### Films with (110) faces and their ionisation energy, electron affinity and minimum direct gap

Listed here are 8 films with (110) faces with their ionisation energy, electron affinity and minimum direct gap. All values were calculated with LAK in VASP. Structural relaxation preceded the calculations and was done with PBE.

```
crystal,crystal structure,film,ionisation energy (eV),electron affinity (eV),minimum direct gap (eV)
MgO(110),rock salt,18.0 Å,4.95,2.4,2.535
AlAs(110),zinc blende,10.1 Å,5.67,4.3,1.833
HfSiTe4(110),Cmc2_1,7.6 Å,4.81,4.2,0.599
SrTe(110),rock salt,11.9 Å,4.26,2.5,1.792
Na2HgO2(110),–,"7 Å, Hg at the surface",5.11,2.8,2.375
HgTe(110),zinc blende,14.1 Å,5.02,4.6,0.415
NaLaO2(110),I4_1/amd,10.2 Å,3.75,1.5,2.292
CdTe(110),zinc blende,4.7 Å,5.57,3.3,2.225
```

For minimum direct gap, the extremes are MgO(110) with 2.535 eV and HgTe(110) with 0.415 eV. There is a tendency for the minimum direct gap to be smaller where the electron affinity is larger. Compared with SrTe(110), CdTe(110) has the larger electron affinity (3.3 eV against 2.5 eV), but its minimum direct gap, 2.225 eV, is larger than the 1.792 eV of SrTe(110). A mean minimum direct gap of 2.401 eV holds for the 3 crystals that contain oxygen, against 1.373 eV for all others.